**Gallium-doped crystals: change in volume per atom, maximum gap near the Fermi level and distance to the site's neighbours**

Calculations with PBE+D3(BJ) in VASP gave the change in volume per atom, maximum gap near the Fermi level and distance to the site's neighbours of 9 gallium-doped crystals, which are listed here.

```
crystal   crystal structure                                                                 defect  change in volume (%)  max. gap near the Fermi level (eV)  mean distance to neighbours (Å)
Sn2SeS3                P3m1     Ga-doped, +1% biaxial strain in the (0001) plane, cell of 24 atoms                  -4.1                                 0.4                            2.524
PtSnS4                 P2/m                                             Ga-doped, cell of 24 atoms                  -1.1                                 0.7                            2.484
WMo3S8                P-6m2                                             Ga-doped, cell of 48 atoms                   0.8                                 0.5                            2.429
CdH2O2                P-3m1                                             Ga-doped, cell of 45 atoms                  -0.3                                 1.6                            2.036
ZrS2              CdI2 type                                             Ga-doped, cell of 27 atoms                  -1.9                                 0.3                            2.499
PbI2              CdI2 type  Ga-doped, −0.75% biaxial strain in the (0001) plane, cell of 27 atoms                  -1.2                                 1.3                            3.016
ZnSiN2                  R3m   Ga-doped, +0.8% biaxial strain in the (0001) plane, cell of 28 atoms                  -0.4                                 0.8                            1.927
AlBPN                 P-6m2                                             Ga-doped, cell of 36 atoms                   0.6                                 0.6                            1.871
Sn3Se2S4              P-3m1                                             Ga-doped, cell of 36 atoms                  -3.3                                 0.7                            2.518
```

In most cases, a larger change in volume per atom goes with a smaller distance to the site's neighbours. Ga-doped WMo3S8 and Ga-doped ZnSiN2 run against this tendency: Ga-doped WMo3S8 has the larger change in volume per atom (0.8 % against -0.4 %), yet its distance to the site's neighbours is larger (2.429 Å against 1.927 Å). Of the crystals listed, Ga-doped PbI2 has the largest distance to the site's neighbours (3.016 Å) and Ga-doped AlBPN the smallest distance to the site's neighbours (1.871 Å).